This table records the substitution energy and density of states near the Fermi level obtained for 8 silicon-doped crystals that contain cobalt. All values were calculated with PBEsol in VASP.

| crystal | crystal structure | defect | substitution energy (eV) | DOS within 0.4 eV of the Fermi level (states/eV per atom) |
|---|---|---|---|---|
| GaCo | CsCl type | Si-doped, cell of 32 atoms | -0.48 | 0.611 |
| Al3CoNiRu | P3m1 | Si-doped, cell of 36 atoms | 0.04 | 0.468 |
| Fe2CoGe | F-43m | Si-doped, cell of 32 atoms | -0.87 | 0.637 |
| CaAl9CoAu | P-6m2 | Si-doped, cell of 24 atoms | 0.54 | 0.393 |
| Al3Co | Cu3Au type | Si-doped, cell of 32 atoms | 0.37 | 0.417 |
| Al3CoCuIr | P4mm | Si-doped, cell of 24 atoms | 0.77 | 0.316 |
| FeCo2Ge | Heusler | Si-doped, cell of 32 atoms | -0.81 | 1.149 |
| Al2GaCo2 | P3m1 | Si-doped, cell of 30 atoms | -0.61 | 0.698 |

As a tendency, the substitution energy was lower for crystals with a higher density of states near the Fermi level. Against this tendency, the substitution energy of Si-doped FeCo2Ge (-0.81 eV) was higher than that of Si-doped Fe2CoGe (-0.87 eV), even though its density of states near the Fermi level was higher (1.149 states/eV per atom against 0.637 states/eV per atom).

Of the entries, 5 contain aluminium. Their mean density of states near the Fermi level was 0.458 states/eV per atom, compared with 0.799 states/eV per atom for the others. Of all entries, the density of states near the Fermi level of Si-doped FeCo2Ge was highest (1.149 states/eV per atom), and that of Si-doped Al3CoCuIr was lowest (0.316 states/eV per atom).